The table below gives density of states near the Fermi level and outward shift of the neighbours for 21 nitrogen vacancies, calculated with PBEsol using the unnamed code.

| crystal | crystal structure | defect | DOS within 0.4 eV of the Fermi level (states/eV per atom) | mean outward shift of neighbours (Å) |
|---|---|---|---|---|
| Ca4In2N | I4_1/amd | N vacancy, cell of 27 atoms | 0.352 | 0.119 |
| ZrTi4N5 | C2/m | N vacancy (next to 6 Ti), cell of 29 atoms | 0.417 | 0.109 |
| TiN | I4/mmm | N vacancy, +0.75% biaxial strain in the (001) plane, cell of 53 atoms | 0.425 | 0.092 |
| MgHf2IN3 | P4/mmm | N vacancy (6-fold site), cell of 27 atoms | 0.230 | 0.081 |
| HfTi3CN3 | R3m | N vacancy (site 3 of 3), +4.5% biaxial strain in the (0001) plane, cell of 31 atoms | 0.372 | 0.064 |
| Ti2VCN2 | P3m1 | N vacancy (next to 3 Ti and 3 V), cell of 23 atoms | 0.443 | 0.059 |
| Zr3Ti4N7 | C2/m | N vacancy (site 4 of 4), cell of 41 atoms | 0.405 | 0.055 |
| HfTi2N3 | P-3m1 | N vacancy (next to 3 Hf and 3 Ti), cell of 23 atoms | 0.400 | 0.040 |
| Hf2AlN | P6_3/mmc | N vacancy, cell of 31 atoms | 0.453 | 0.040 |
| ZrHf7CN7 | Cm | N vacancy (site 5 of 7), cell of 31 atoms | 0.278 | 0.037 |
| ZrHfN2 | Pm | N vacancy (site 1 of 6), cell of 23 atoms | 0.315 | 0.036 |
| Hf2Ti3N5 | I4/mmm | N vacancy (next to 5 Hf and 1 Ti), cell of 49 atoms | 0.392 | 0.030 |
| Hf3Nb2CN4 | R-3m | N vacancy (next to 3 Hf and 3 Nb), cell of 39 atoms | 0.326 | 0.019 |
| TiTaNb2N4 | P3m1 | N vacancy (next to 3 Ta and 3 Ti), +1.5% biaxial strain in the (0001) plane, cell of 31 atoms | 0.363 | 0.012 |
| Hf3Nb5N8 | Pmm2 | N vacancy (site 3 of 4), cell of 31 atoms | 0.335 | 0.009 |
| Ta4NbN5 | P-6m2 | N vacancy (site 3 of 3), cell of 39 atoms | 0.166 | 0.009 |
| MoN | P6_3/mmc | N vacancy, cell of 31 atoms | 0.429 | 0.001 |
| Ta3Nb5N8 | Pm | N vacancy (site 3 of 4), cell of 31 atoms | 0.277 | -0.005 |
| Ta5NbN6 | Pm | N vacancy (site 6 of 6), cell of 23 atoms | 0.225 | -0.007 |
| WN | wurtzite | N vacancy, cell of 35 atoms | 0.647 | -0.108 |
| V6WN7 | R-3 | N vacancy (next to 6 V), cell of 27 atoms | 0.571 | -0.117 |

Knowing the density of states near the Fermi level of a crystal in this table tells you little about its outward shift of the neighbours. The N vacancy in Ca4In2N has the largest outward shift of the neighbours in the table, at 0.119 Å. The smallest outward shift of the neighbours belongs to the N vacancy in V6WN7, at -0.117 Å.